**Minimum direct gaps across crystals that contain aluminium**

The minimum direct gaps below are computed values. We got them with PBE0 in VASP 6.6.1, for 9 crystals that contain aluminium. One thing to know: the crystal structures came from an earlier relaxation with r2SCAN. The mean atomic mass is just the formula, worked out. No calculation needed.

```
crystal             mean atomic mass (u)  minimum direct gap (eV)
Al2O3 (Pbcn)                        20.4                     8.30
ScAl2InN4 (I-4m2)                   33.7                     4.13
AlAs (zinc blende)                  51.0                     3.55
AlInCu2O4 (P2/m)                    41.6                     3.41
YSc2AlN4 (Cm)                       32.7                     3.14
AlGaAsP (Cm)                        50.7                     3.05
AlIn5P6 (Cm)                        65.6                     2.36
Al4InSb5 (R3m)                      83.2                     2.19
AlGaIn3Sb5 (R3m)                   105.0                     0.84
```

For the minimum direct gap, the two ends are Al2O3 at 8.30 eV and AlGaIn3Sb5 at 0.84 eV. Now compare the mean atomic mass with the minimum direct gap. A higher mean atomic mass mostly comes with a smaller minimum direct gap.

The trend isn't perfect. Compare AlAs with YSc2AlN4. Mean atomic mass: 51.0 u and 32.7 u. Minimum direct gap: 3.55 eV and 3.14 eV. So AlAs has the higher mean atomic mass, but its minimum direct gap is larger. There are 5 crystals here that contain indium. On average their minimum direct gap is 2.59 eV, against 4.51 eV for the remaining ones.